Calculated density of states near the Fermi level, volume per atom and density of crystals that contain zirconium

The table lists the density of states near the Fermi level, volume per atom and density of 14 crystals that contain zirconium, as calculated with rSCAN in GPAW 26.7.0. Mean atomic masses are taken from the formulas and are not results of the calculations.

```
crystal	structure	DOS within 0.2 eV of the Fermi level (states/eV per atom)	volume per atom (Å³)	density (g/cm³)	mean atomic mass (u)
ZrAl3	I4/mmm	0.249	17.22	4.15	43
ZrH2	fluorite	0.444	9.14	5.65	31
ZrC	rock salt	0.133	12.97	6.61	52
ZrN	rock salt	0.320	11.95	7.31	53
ZrN	NiAs type	0.260	11.95	7.31	53
ZrGa3	I4/mmm	0.216	16.94	7.36	75
ZrCu	CsCl type	1.368	17.19	7.48	77
ZrGa5Co	P4/mmm	0.338	15.80	7.49	71
ZrNiGe2	Pmn2_1	0.394	16.23	7.55	74
ZrNi2	cubic Laves	0.938	13.72	8.41	70
ZrCo2	cubic Laves	1.207	13.33	8.69	70
ZrRu	CsCl type	0.277	17.24	9.26	96
ZrHf	WC type	0.759	22.85	9.80	135
ZrOs	CsCl type	0.176	17.46	13.38	141
```

In general, the volume per atom is larger where the mean atomic mass is higher. ZrNi2 and ZrAl3 go against this. Although the mean atomic mass of ZrNi2 (70 u) is higher than that of ZrAl3 (43 u), a smaller volume per atom is obtained for ZrNi2: 13.72 Å³ against 17.22 Å³.